VASP calculations at the LDA level gave the density of states near the Fermi level and mean nearest-neighbour distance of the 11 films with (10-10) faces listed here.

```
crystal	crystal structure	film	DOS within 0.2 eV of the Fermi level (states/eV per atom)	mean nearest-neighbour distance (Å)
Pd3Ir(10-10)	P-3m1	7.0 Å	1.71	2.628
WMoGe2(10-10)	–	8 Å, Ge at the surface	0.72	2.493
CuPd(10-10)	–	9 Å, Cu at the surface	0.79	2.489
W2Mo(10-10)	P-3m1	3.8 Å	1.04	2.460
CuO(10-10)	wurtzite	10.8 Å	1.02	1.857
Co2NiSi6(10-10)	P-3m1	6.5 Å	0.50	2.255
Al5W(10-10)	P6_322	8.4 Å	0.49	2.638
CoPd(10-10)	P-3m1	6.8 Å	1.22	2.430
YSc2N3(10-10)	P-3m1	5.6 Å	0.46	2.009
Ru(10-10)	hcp	7.0 Å	1.39	2.581
InNi(10-10)	P6/mmm	5.9 Å	0.68	2.474
```

- The mean nearest-neighbour distance is largest for Al5W(10-10) (2.638 Å) and smallest for CuO(10-10) (1.857 Å).
- No clear trend links density of states near the Fermi level and mean nearest-neighbour distance across these crystals.
- The mean nearest-neighbour distance of W2Mo(10-10) is 2.460 Å, that of CuO(10-10) 1.857 Å, although their density of states near the Fermi level is nearly the same (1.04 states/eV per atom against 1.02 states/eV per atom).